# The Grüneisen parameter, longitudinal speed of sound and heat capacity at 300 K of crystals that contain strontium

This section treats 15 crystals that contain strontium. The table gives their Grüneisen parameter, longitudinal speed of sound and heat capacity at 300 K, each computed with PBEsol in VASP 6.6.1.

| crystal | Grüneisen parameter at 300 K | longitudinal speed of sound (km/s) | isobaric heat capacity at 300 K (J/(K·mol of atoms)) |
|---|---|---|---|
| SrPb3Te4 (Pm-3m) | 2.3 | 3.14 | 25.8 |
| SrZn5 (P6/mmm) | 1.9 | 4.22 | 25.3 |
| SrCa3O4 (Pm-3m) | 1.7 | 7.29 | 22.1 |
| Sr4Te3Se (Pm-3m) | 1.6 | 3.75 | 25.0 |
| Sr3CaBr2N2 (Pm) | 1.6 | 4.59 | 23.7 |
| Sr2CaBi2 (P-3m1) | 1.5 | 2.92 | 25.1 |
| Sr4TeSe3 (Pm-3m) | 1.5 | 4.07 | 24.8 |
| Sr3CaSe4 (Pm-3m) | 1.5 | 4.42 | 24.7 |
| SrRh2Ge2 (I4/mmm) | 1.5 | 4.81 | 24.1 |
| SrSn (Cmcm) | 1.4 | 3.61 | 25.3 |
| Sr3BiN (Pm-3m) | 1.4 | 4.16 | 24.0 |
| SrSi2 (P4_332) | 1.3 | 5.50 | 22.8 |
| SrSi (Cmcm) | 1.3 | 5.05 | 24.0 |
| Sr2HN (R-3m) | 1.0 | 4.59 | 20.6 |
| SrLa (P4/mmm) | 0.7 | 2.66 | 26.1 |

On the whole, the longitudinal speed of sound falls as the heat capacity at 300 K rises, although the trend admits exceptions. Compare SrZn5 with Sr4Te3Se. The heat capacity at 300 K of SrZn5 is higher (25.3 J/(K·mol of atoms) against 25.0 J/(K·mol of atoms)), while its longitudinal speed of sound is higher (4.22 km/s against 3.75 km/s). SrCa3O4 shows the highest longitudinal speed of sound in the table (7.29 km/s), while SrLa shows the lowest (2.66 km/s).